Listed here are 10 crystals of space group P6_422 together with their minimum direct gap and mean nearest-neighbour distance, each obtained from a PBEsol calculation in VASP 6.6.1.

| crystal | minimum direct gap (eV) | mean nearest-neighbour distance (Å) |
|---|---|---|
| AlPO4 | 5.5 | 1.5642 |
| ZnS | 1.7 | 2.3557 |
| MgTe | 1.7 | 2.8125 |
| GeO2 | 3.3 | 1.7361 |
| CrSi2 | 0.5 | 2.4535 |
| SiO2 | 5.7 | 1.6169 |
| ZnTe | 0.5 | 2.6639 |
| TiO2 | 3.5 | 1.8083 |
| LuPO4 | 5.3 | 1.6592 |
| SnO2 | 2.0 | 1.9341 |

Where the mean nearest-neighbour distance is larger, the minimum direct gap is mostly smaller. MgTe goes against this trend. Its mean nearest-neighbour distance is larger than that of CrSi2, 2.8125 Å against 2.4535 Å. Yet its minimum direct gap is larger, 1.7 eV against 0.5 eV. The 6 crystals that contain oxygen have a mean minimum direct gap of 4.2 eV, and the others one of 1.1 eV.